The table below lists the band gap and mean nearest-neighbour distance of 19 films that contain scandium, all calculated with PBEsol in Quantum ESPRESSO.

```
crystal         crystal structure                    film  band gap (eV)  mean nearest-neighbour distance (Å)
ScAlN2(11-20)                R-3m                   9.1 Å            0.8                                1.992
Sc4CdPb(11-20)              P-6m2                  10.0 Å            0.0                                2.954
Sc3InN4(110)               P4/mmm                   9.0 Å            1.0                                2.188
ScAlAg2(110)              Heusler                   9.2 Å            0.0                                2.772
Sc4AlN5(110)                 I4/m                  19.6 Å            0.4                                2.119
MgScAl2(111)                    –  8 Å, Al at the surface            0.0                                3.001
Sc3C2F(11-20)               P-3m1                   8.3 Å            0.3                                2.157
MgScPd2(111)                    –  8 Å, Pd at the surface            0.0                                2.730
YScN2(110)                 P4/mmm                  11.7 Å            0.0                                2.258
ScZrCu2(110)               P4/mmm                   6.8 Å            0.0                                2.686
Sc3Ga2N5(110)              I4/mmm                   6.6 Å            0.8                                2.119
NaScSi2O6(001)               C2/c                   7.7 Å            1.9                                1.714
ScSe(001)               rock salt                   8.1 Å            0.0                                2.609
ScBC(11-20)              P6_3/mmc                   5.8 Å            0.0                                1.874
ScVAl2(110)                  Pmmm                   6.9 Å            0.0                                2.626
ScRh(110)               CsCl type                  13.5 Å            0.0                                2.707
ScTaAl2(100)               Pmn2_1                   7.6 Å            0.0                                2.731
ScTaO4(001)                  C2/m                  19.5 Å            3.4                                1.932
Sc3Al2N5(110)                C2/m                  11.6 Å            0.7                                1.997
```

MgScAl2(111) has the largest mean nearest-neighbour distance in the table (3.001 Å), and NaScSi2O6(001) has the smallest mean nearest-neighbour distance (1.714 Å). As a rule, a larger band gap goes along with a smaller mean nearest-neighbour distance in this table, though it doesn't hold for every pair. A case that breaks the pattern is Sc3InN4(110). Its band gap is larger than that of ScBC(11-20) (1.0 eV vs. 0.0 eV), and still its mean nearest-neighbour distance is larger, 2.188 Å against 1.874 Å for ScBC(11-20).